Listed here are 13 crystals of space group P6_3/mcm that contain tin with their lattice parameter c and mean nearest-neighbour distance. The values were calculated with r2SCAN, using VASP.

```json
[
  {"crystal": "Zr5Sn3O", "c (Å)": 5.7611, "mean nearest-neighbour distance (Å)": 2.699},
  {"crystal": "Zr5SiSn3", "c (Å)": 5.8779, "mean nearest-neighbour distance (Å)": 2.847},
  {"crystal": "Zr5CuSn3", "c (Å)": 5.8792, "mean nearest-neighbour distance (Å)": 2.837},
  {"crystal": "Zr5GaSn3", "c (Å)": 5.8968, "mean nearest-neighbour distance (Å)": 2.866},
  {"crystal": "Zr5AlSn3", "c (Å)": 5.9016, "mean nearest-neighbour distance (Å)": 2.880},
  {"crystal": "Zr5AgSn3", "c (Å)": 5.9309, "mean nearest-neighbour distance (Å)": 2.931},
  {"crystal": "Zr5AuSn3", "c (Å)": 5.9353, "mean nearest-neighbour distance (Å)": 2.912},
  {"crystal": "Zr5Sn4", "c (Å)": 5.9552, "mean nearest-neighbour distance (Å)": 2.923},
  {"crystal": "Sc5Sn3", "c (Å)": 6.0999, "mean nearest-neighbour distance (Å)": 2.925},
  {"crystal": "Y5Sn3", "c (Å)": 6.5927, "mean nearest-neighbour distance (Å)": 3.113},
  {"crystal": "La5Sn3Cl", "c (Å)": 6.9568, "mean nearest-neighbour distance (Å)": 3.230},
  {"crystal": "La5Sn3", "c (Å)": 7.0818, "mean nearest-neighbour distance (Å)": 3.306},
  {"crystal": "La5Sn3I", "c (Å)": 7.1553, "mean nearest-neighbour distance (Å)": 3.332}
]
```

The lattice parameter c is largest for La5Sn3I and smallest for Zr5Sn3O, the two values being 7.1553 Å and 5.7611 Å. A larger lattice parameter c generally goes with a larger mean nearest-neighbour distance in this table, with some exceptions.

One exception is Zr5Sn4: its lattice parameter c of 5.9552 Å is larger than the 5.9309 Å of Zr5AgSn3, but its mean nearest-neighbour distance, 2.923 Å, is smaller than that of Zr5AgSn3, 2.931 Å. For Zr5CuSn3 5.8792 Å, Zr5AgSn3 5.9309 Å, Zr5AuSn3 5.9353 Å, where one element moves down its group, the lattice parameter c grows throughout. Averaged over the 3 crystals that contain lanthanum, the lattice parameter c is 7.0646 Å. The remaining crystals average 5.9831 Å.